Calculated mean nearest-neighbour distance and electronic permittivity of crystals of three elements

For 10 crystals of three elements, the mean nearest-neighbour distance and electronic permittivity were calculated with PBEsol in the unnamed code. The values are collected in the following table.

| crystal | structure | mean nearest-neighbour distance (Å) | electronic relative permittivity |
|---|---|---|---|
| Al7GaAs8 | P-4m2 | 2.456 | 9.97 |
| HfGe2N4 | I-42d | 1.886 | 7.32 |
| CaTiO3 | I4/mcm | 2.034 | 6.32 |
| ScAlN2 | P3m1 | 1.951 | 5.93 |
| Al6AsN5 | P31m | 1.939 | 5.88 |
| CaTiO3 | P4mm | 1.967 | 5.43 |
| Ca5Br8Cl2 | P4/n | 2.890 | 3.84 |
| MgZn3F8 | Immm | 2.010 | 2.45 |
| Na3ClF2 | C2/c | 2.334 | 2.16 |
| NaBF4 | Cmcm | 1.558 | 1.78 |

The values in the table reveal no clear connection between mean nearest-neighbour distance and electronic permittivity. Among these crystals, Ca5Br8Cl2 has the largest mean nearest-neighbour distance, at 2.890 Å, and NaBF4 the smallest, at 1.558 Å.